# Calculated values of surface energy, minimum direct gap, electron affinity and ionisation energy across films with (0001) faces

The table below lists the surface energy, minimum direct gap, electron affinity and ionisation energy of 8 films with (0001) faces, calculated with PBE in CP2K.

```
crystal       crystal structure   film  surface energy (J/m²)  minimum direct gap (eV)  electron affinity (eV)  ionisation energy (eV)
SnO2(0001)               P3_121  8.5 Å                   0.50                      1.8                    5.88                     7.6
Sc2O3(0001)                R-3c  9.6 Å                   1.26                      4.2                    4.04                     8.2
MgTiO3(0001)                R-3  4.7 Å                   1.77                      2.5                    1.90                     4.1
LuF3(0001)                P-3c1  3.4 Å                   0.41                      6.0                    2.68                     8.5
Y2O3(0001)                 R-3c  7.6 Å                   1.36                      2.9                    1.20                     3.9
CO2(0001)                P3_121  7.7 Å                  -1.08                      5.5                    3.98                     9.3
Si3N4(0001)              P6_3/m  5.8 Å                   2.56                      2.4                    3.83                     6.2
AlN(0001)              P6_3/mmc  6.3 Å                   0.84                      4.0                    2.12                     5.5
```

As a rule, though not in every case, the ionisation energy is higher where the electron affinity is larger. The tendency does not hold for SnO2(0001) and LuF3(0001). The electron affinity is 5.88 eV for SnO2(0001) and 2.68 eV for LuF3(0001), while the ionisation energy is 7.6 eV and 8.5 eV respectively, so the ionisation energy of SnO2(0001) is lower.